**Comparison of defect formation energy and maximum shift of a host atom across point defects in crystals that contain aluminium**

Calculations with PET-MAD-S 1.6 in UPET were carried out for 20 point defects in crystals that contain aluminium, and the resulting defect formation energy and maximum shift of a host atom are tabulated below.

```
crystal         crystal structure                                                                         defect  defect formation energy (eV)  max. shift of a host atom (Å)
Al4Cu4PdSn                     Cm                                              Sn interstitial, cell of 31 atoms                         2.662                           2.31
Al2Ga2PN3                      Cm                                              N-on-P antisite, cell of 32 atoms                        −2.528                           0.33
Al5GaAs5P                      Pm                                               F interstitial, cell of 25 atoms                        −2.646                           0.30
Al3Sn                      I4/mmm                                     Al vacancy (site 1 of 2), cell of 31 atoms                        −0.157                           0.25
Ta2Nb2Al10CuAg             I4/mmm                                            Al-on-Nb antisite, cell of 32 atoms                         1.897                           0.22
AlIn3SbAs3                    R3m                                            Sb-on-Al antisite, cell of 32 atoms                         2.076                           0.22
Al2GaInN4                   P-42m                                            In-on-Al antisite, cell of 32 atoms                         3.275                           0.21
Al12CoRu                     Amm2                           Al vacancy (next to 9 Al and 2 Ru), cell of 27 atoms                         1.305                           0.15
Al4GaSbAs4                    R3m                                              Ga interstitial, cell of 41 atoms                         1.855                           0.15
GaAlN2                       P3m1      Cu interstitial, +2% biaxial strain in the (0001) plane, cell of 33 atoms                         3.840                           0.12
HfAl2W3C2                    P3m1                                             W-on-Hf antisite, cell of 32 atoms                         1.554                           0.11
AlGa5Sb5As                   Pmm2                                              Ga interstitial, cell of 25 atoms                         1.815                           0.11
AlIr                         R-3m                                                   Al vacancy, cell of 31 atoms                         2.672                           0.09
Ti2NbAlC2                    P3m1                                     Ti vacancy (site 1 of 4), cell of 47 atoms                         4.835                           0.07
Hf2TiAlC4                    Pmmm                                            Hf-on-Ti antisite, cell of 32 atoms                        −0.361                           0.05
Al5CuWMo                   P4/mmm                                                   Cu vacancy, cell of 31 atoms                         1.449                           0.04
ScAl2GaSe6                     R3                              Ga-on-Al antisite (site 1 of 2), cell of 40 atoms                         1.121                           0.03
Al6Cu                        C2/m                                                   Cu vacancy, cell of 34 atoms                         0.694                           0.03
AlGa3Sb3As                    R3m  Ga-on-Al antisite, −1.5% biaxial strain in the (0001) plane, cell of 32 atoms                         0.275                           0.01
AlGaCu               half-Heusler                                                   Ga vacancy, cell of 23 atoms                         1.922                           0.01
```

When the defect formation energy is compared with the maximum shift of a host atom, no consistent pattern is found for these crystals. Of the crystals listed, the Ti vacancy in Ti2NbAlC2 has the highest defect formation energy (4.835 eV), while the F interstitial in Al5GaAs5P has the lowest defect formation energy (−2.646 eV).

Neutral defects are considered, and the energies are referred to the pure elements as the source and sink of atoms.